The table below lists the Poisson's ratio, bulk modulus and density of 16 crystals of space group P3m1 that contain carbon, calculated with PBEsol in the unnamed plane-wave code.

| crystal | Poisson's ratio | bulk modulus (GPa) | density (g/cm³) |
|---|---|---|---|
| HfSiC2 | 0.397 | 173.61 | 7.398 |
| TiNb2GeC4 | 0.381 | 180.88 | 5.597 |
| TiMo2SiC4 | 0.381 | 209.52 | 5.419 |
| Zr2Ta2CN | 0.354 | 202.32 | 10.750 |
| NbAlC2 | 0.335 | 190.66 | 4.878 |
| TaMoCO | 0.333 | 271.90 | 11.825 |
| Ge3C | 0.281 | 94.49 | 5.626 |
| HfMoCN | 0.251 | 297.57 | 11.390 |
| ZrAl2W3C2 | 0.246 | 198.42 | 10.794 |
| HfWCN | 0.240 | 310.23 | 14.645 |
| WSi3C4 | 0.237 | 230.29 | 6.006 |
| Zr2TaC2N | 0.227 | 272.88 | 9.372 |
| Hf2TaC2N | 0.222 | 283.10 | 13.780 |
| Ta2WCN2 | 0.219 | 372.45 | 15.364 |
| Zr3HfAl2C2 | 0.202 | 134.64 | 6.542 |
| HfTi3Al2C2 | 0.182 | 142.98 | 5.799 |

There was a general trend in the table for the bulk modulus to be higher when the density was higher. HfSiC2 and TiMo2SiC4 went against the tendency. The density was higher for HfSiC2 (7.398 g/cm³) than for TiMo2SiC4 (5.419 g/cm³), while the bulk modulus of HfSiC2 (173.61 GPa) was lower than that of TiMo2SiC4 (209.52 GPa). Zr3HfAl2C2 and NbAlC2 also went against the trend: Zr3HfAl2C2 had the higher density (6.542 g/cm³ against 4.878 g/cm³), yet its bulk modulus was lower than that of NbAlC2 (134.64 GPa against 190.66 GPa). Averaged over the 6 crystals that contain nitrogen, the density was 12.550 g/cm³. For the remaining crystals the mean was 6.988 g/cm³.